This table collects calculated minimum direct gaps for 12 crystals of space group Pm that contain nitrogen, obtained with HSE06@PBE as implemented in GPAW 26.7.0. With PBE, the crystal structures had been relaxed prior to the calculations reported here. From the formula alone follows the mean atomic mass, so this column is not a calculated result.

```
crystal     minimum direct gap (eV)  mean atomic mass (u)
HfSn2N4                       1.657                  67.4
Ge2SnN4                       2.107                  45.7
Ga2InBN4                      2.323                  40.1
Y3Al3In2N8                    2.329                  43.1
Hf3Ge3N8                      2.358                  61.8
HfGe2N4                       2.546                  54.3
Al2GaInN4                     2.719                  36.8
La2Y2N3F3                     3.450                  55.5
ZrSi2Ge3N8                    3.505                  34.1
ZrSi2N4                       3.591                  29.1
HfSi2N4                       3.794                  41.5
ZrSi5N8                       4.079                  24.6
```

In general, a higher mean atomic mass goes with a smaller minimum direct gap in this table, though not in every case. Compared with Ga2InBN4, La2Y2N3F3 has the higher mean atomic mass (55.5 u against 40.1 u), but its minimum direct gap, 3.450 eV, is larger than the 2.323 eV of Ga2InBN4. An exception of the same kind is Hf3Ge3N8 compared with Ge2SnN4. Here Hf3Ge3N8 has the higher mean atomic mass (61.8 u against 45.7 u for Ge2SnN4), and its minimum direct gap is nevertheless larger (2.358 eV against 2.107 eV).